**Table of surface energy, minimum direct gap and electron affinity for films with (010) faces**

The table lists 11 films with (010) faces with their surface energy, minimum direct gap and electron affinity. All values were calculated with PBEsol in VASP.

```
crystal          crystal structure    film  surface energy (J/m²)  minimum direct gap (eV)  electron affinity (eV)
Si2GeN4(010)                P2_1/m   6.0 Å                   2.53                    1.666                     4.6
NbAlO4(010)                   Pnc2   6.9 Å                   1.83                    2.810                     4.8
Ga3InSbAs3(010)                 Cm   6.3 Å                   0.60                    0.465                     4.8
AlIn2Sb2As(010)               Imm2   6.6 Å                   0.53                    0.583                     4.6
Ba2Sn(010)                    Pnma  11.1 Å                   0.51                    0.220                     2.3
Ga2In2BiP3(010)                 Cm  10.2 Å                   0.47                    0.773                     4.1
Ga2Se3(010)                     Cc  11.7 Å                   0.39                    1.352                     4.1
Sb4AsPS4(010)                   Cm   3.9 Å                   0.34                    1.347                     4.1
Ge5Te2Se2S(010)                 Cm   4.0 Å                   0.24                    1.333                     3.7
VTlO3(010)                    Pbcm   5.5 Å                   0.21                    3.073                     4.0
Li2TaNbO6(010)                Amm2   6.6 Å                   0.15                    3.971                     3.9
```

On the whole, the electron affinity is larger where the surface energy is higher. This is a tendency, not a law. Ba2Sn(010) is an exception. Its surface energy is higher than that of Sb4AsPS4(010) (0.51 J/m² against 0.34 J/m²). Yet its electron affinity, 2.3 eV, is smaller than that of Sb4AsPS4(010), 4.1 eV. The surface energy reaches its maximum for Si2GeN4(010) and its minimum for Li2TaNbO6(010). The two values are 2.53 J/m² and 0.15 J/m².